## Results for aluminium-doped crystals: substitution energy, distance to the site's neighbours and change in volume per atom

We calculate the substitution energy, distance to the site's neighbours and change in volume per atom of 12 aluminium-doped crystals with r2SCAN, using the unnamed plane-wave code, and collect the results in the table below.

```
crystal	crystal structure	defect	substitution energy (eV)	mean distance to neighbours (Å)	change in volume (%)
TiTa2Si2	P4/mbm	Al-doped, cell of 30 atoms	0.892	2.63	0.64
MnGa2Se4	I-4	Al-doped, cell of 35 atoms	0.931	2.42	-0.53
BeCdGe2As4	I-4	Al-doped, cell of 40 atoms	-0.195	2.47	-0.20
HgS	P6_3mc	Al-doped, cell of 36 atoms	-2.011	2.30	-0.83
MoSiGe	I4mm	Al-doped, cell of 27 atoms	-0.063	2.69	0.53
WSi2	P6_222	Al-doped, cell of 27 atoms	-0.454	2.64	0.61
MgGa3Ni4	R-3m	Al-doped, cell of 32 atoms	-0.567	2.47	-0.17
Hg2SeS	P3m1	Al-doped, cell of 32 atoms	-1.596	2.40	-0.69
GaIn2Sb2As	Cm	Al-doped, cell of 36 atoms	-0.179	2.62	0.00
GaIn4Sb3As2	Cm	Al-doped, cell of 30 atoms	-0.167	2.63	-1.52
CrMo3N4	P-3m1	Al-doped, cell of 32 atoms	-0.939	2.04	0.20
Ba2IrO4	I4/mmm	Al-doped, cell of 35 atoms	-6.255	1.97	-0.99
```

- The substitution energy spans from −6.255 eV for Al-doped Ba2IrO4 to 0.931 eV for Al-doped MnGa2Se4.
- Sorting by substitution energy, we find that the distance to the site's neighbours mostly rises along with it.
- Al-doped MnGa2Se4 departs from this tendency. Its substitution energy is higher than that of Al-doped WSi2 (0.931 eV against −0.454 eV), but its distance to the site's neighbours is smaller (2.42 Å against 2.64 Å).

The defect energies refer to neutral defects, with atoms exchanged with the pure elements.